The following table gathers calculated band gaps for 6 crystals that contain gallium. The calculations were performed in PySCF at the PBEsol+D3(BJ) level. All structures had been relaxed beforehand at the PBE level. The mean atomic mass is not a result of the calculations but follows directly from the chemical formula.

```json
[
  {"crystal": "Ga3In3SbAs5", "structure": "Pm", "band gap (eV)": 0.00, "mean atomic mass (u)": 87.50},
  {"crystal": "Ga3In3SbAs2P3", "structure": "Pm", "band gap (eV)": 0.00, "mean atomic mass (u)": 76.51},
  {"crystal": "Ga3In3SbP5", "structure": "Pm", "band gap (eV)": 0.00, "mean atomic mass (u)": 69.19},
  {"crystal": "AlGaSbP", "structure": "R3m", "band gap (eV)": 0.22, "mean atomic mass (u)": 62.36},
  {"crystal": "GaAlP2", "structure": "R3m", "band gap (eV)": 1.49, "mean atomic mass (u)": 39.66},
  {"crystal": "GaAlP2", "structure": "P-4m2", "band gap (eV)": 1.52, "mean atomic mass (u)": 39.66}
]
```

A higher mean atomic mass tends to go with a smaller band gap in this table. Averaged over the 3 crystals that contain indium, the band gap is 0.00 eV, compared with 1.08 eV for the others.